The table below lists 14 crystals of three elements with their mean nearest-neighbour distance and formation energy. All values were calculated with PET-OMat-S in UPET.

| crystal | structure | mean nearest-neighbour distance (Å) | formation energy (eV/atom) |
|---|---|---|---|
| CoNi5Cu2 | Pm | 2.46 | 0.0287 |
| Al3SbP2 | I-4m2 | 2.46 | -0.4101 |
| Ti4Al7Co | Pmmm | 2.71 | -0.4122 |
| HfVSi2 | Pmn2_1 | 2.50 | -0.5901 |
| GaAlN2 | Pmc2_1 | 1.92 | -0.9897 |
| Mg3Te2S | C2/m | 2.79 | -0.9520 |
| NiPd2Pt2 | Cm | 2.71 | -0.0335 |
| ScInSe3 | P6_3/mmc | 2.69 | -0.9538 |
| Al3GaP4 | Cc | 2.38 | -0.5757 |
| LiMg14Ti | Amm2 | 3.09 | 0.0477 |
| Mg2PdPt | Heusler | 2.75 | -0.7941 |
| Ga3P2N | Cmc2_1 | 2.12 | -0.3594 |
| TiNbCo4 | R3m | 2.48 | -0.2345 |
| Pd2GeSn | Pmn2_1 | 2.61 | -0.4837 |

The mean nearest-neighbour distance is largest for LiMg14Ti (3.09 Å) and smallest for GaAlN2 (1.92 Å). In this table, the mean nearest-neighbour distance and the formation energy show no clear relation. The mean nearest-neighbour distance is almost equal for NiPd2Pt2 (2.71 Å) and ScInSe3 (2.69 Å). Their formation energy differs clearly, with -0.0335 eV/atom against -0.9538 eV/atom.